# Calculated density and minimum direct gap for crystals that contain zirconium

We start from 15 crystals that contain zirconium. For each of them the table gives the density and minimum direct gap, calculated at the BLYP level with SIESTA 5.4.2. Keep in mind that BLYP usually gives volumes slightly larger than measured ones, and so densities that are slightly too low. A calculation like this cannot show that a crystal can be made, and some of the crystals listed have so far existed only on paper.

```
crystal    structure  density (g/cm³)  minimum direct gap (eV)
Zr4SeS7          R3m            3.607                    0.442
ZrGeO4         P-4m2            5.423                    0.569
MgZrAlIr       F-43m            7.960                    1.272
ZrTiPb2O6     P4/mmm            7.619                    1.777
Ba2ZrTiO6      Fm-3m            5.830                    2.220
ZrTiO4         P-4m2            4.958                    2.373
ZrTiPb2O6        R3m            7.499                    2.804
ZrTiO4      I4_1/amd            4.346                    3.229
Sr2ZrO4       I4/mmm            4.798                    3.341
BaCaZr2O6     P4/mmm            4.990                    3.488
SrZrO3        I4/mcm            5.148                    3.587
CaZrO3        I4/mcm            4.294                    3.628
ZrSiO4        I4_1/a            4.883                    4.080
ZrHfO4         P-4m2            7.760                    4.210
ZrHf3O8         Amm2            8.822                    4.280
```

No crystal in the table exceeds ZrHf3O8 in density (8.822 g/cm³), and none falls below Zr4SeS7 (3.607 g/cm³). Knowing the density of a crystal here tells us little about its minimum direct gap. Compare ZrTiO4 (P-4m2) and ZrSiO4. The density hardly differs (4.958 g/cm³ against 4.883 g/cm³), while the minimum direct gap differs clearly (2.373 eV against 4.080 eV).